## Computed net spin moments per atom for crystals of four elements

The table lists the calculated net spin moments per atom of 9 crystals of four elements, obtained with PBE in SIESTA. Prior to these calculations, the structures were relaxed with PBEsol. The mean atomic mass is not computed but derived from the chemical formula.

| crystal | structure | mean atomic mass (u) | net moment per atom (μB) |
|---|---|---|---|
| HfCrCN | Cm | 64 | 0.00 |
| HfTi2VO8 | P422 | 38 | 0.08 |
| Ba2RuSnO6 | P4/mmm | 59 | 0.13 |
| NaLiCr2F8 | Immm | 24 | 0.50 |
| Li2Ni3SbO8 | R-3m | 31 | 0.21 |
| Hf2TiMoO8 | P-42m | 52 | 0.16 |
| K2MnCuF6 | Fm-3m | 31 | 0.40 |
| HfTi2TaO8 | Cmmm | 49 | 0.08 |
| Al4FeHgS8 | F-43m | 44 | 0.29 |

- The crystals with a higher mean atomic mass mostly have a smaller net spin moment per atom.
- One exception is Hf2TiMoO8, whose mean atomic mass (52 u) is higher than that of HfTi2VO8 (38 u) while its net spin moment per atom (0.16 μB) is larger than that of HfTi2VO8 (0.08 μB).
- Crystals that contain hafnium (4 in the table) average 0.08 μB in net spin moment per atom, the others 0.31 μB.